### Computed effective electron mass, volume per atom, minimum direct gap and formation energy of crystals of four elements

For 14 crystals of four elements, the effective electron mass, volume per atom, minimum direct gap and formation energy were computed at the PBEsol level with VASP. The values are given in the table.

| crystal | structure | electron mass (mₑ) | volume per atom (Å³) | minimum direct gap (eV) | formation energy (eV/atom) |
|---|---|---|---|---|---|
| BaSrIn2As2 | Pm | 0.347 | 30.487 | 0.8 | -0.6984 |
| TaAu3Te2Se2 | Cmm2 | 0.228 | 28.342 | 1.1 | -0.2401 |
| Al4InSb4P | I-4 | 0.311 | 28.089 | 1.3 | -0.1713 |
| TiPt2SnS8 | C2/m | 0.356 | 20.388 | 0.6 | -0.6035 |
| ZnAg2SiS4 | I-4 | 0.192 | 20.161 | 1.7 | -0.5120 |
| KZr2BiO6 | Amm2 | 1.001 | 14.336 | 3.9 | -2.7058 |
| Ba2NiPtO6 | P3m1 | 2.102 | 14.091 | 1.0 | -1.7222 |
| SrCaZr2O6 | Fm-3m | 0.494 | 13.962 | 3.3 | -3.2945 |
| Sr2CaTeO6 | C2/m | 0.491 | 13.891 | 3.6 | -2.5030 |
| In2SiSnO7 | Cm | 0.274 | 13.329 | 2.1 | -1.9532 |
| Ga2InBiO6 | P-3m1 | 0.243 | 12.459 | 1.7 | -1.6551 |
| Si6Ge3Sn3N16 | P1 | 0.339 | 12.312 | 2.6 | -0.5804 |
| YGa4BN6 | P3m1 | 0.220 | 11.425 | 1.8 | -0.5716 |
| Al3GaCu4O8 | P-3m1 | 0.714 | 10.179 | 2.3 | -1.9624 |

A higher formation energy was, as a rule, accompanied by a smaller effective electron mass. The tendency did not hold for TiPt2SnS8 compared with In2SiSnO7: with a higher formation energy (-0.6035 eV/atom against -1.9532 eV/atom), TiPt2SnS8 had a larger effective electron mass, 0.356 mₑ against 0.274 mₑ. A second deviation was observed for Al4InSb4P, whose formation energy of -0.1713 eV/atom exceeded the -0.5716 eV/atom of YGa4BN6, and whose effective electron mass of 0.311 mₑ was nonetheless larger than that of YGa4BN6 (0.220 mₑ).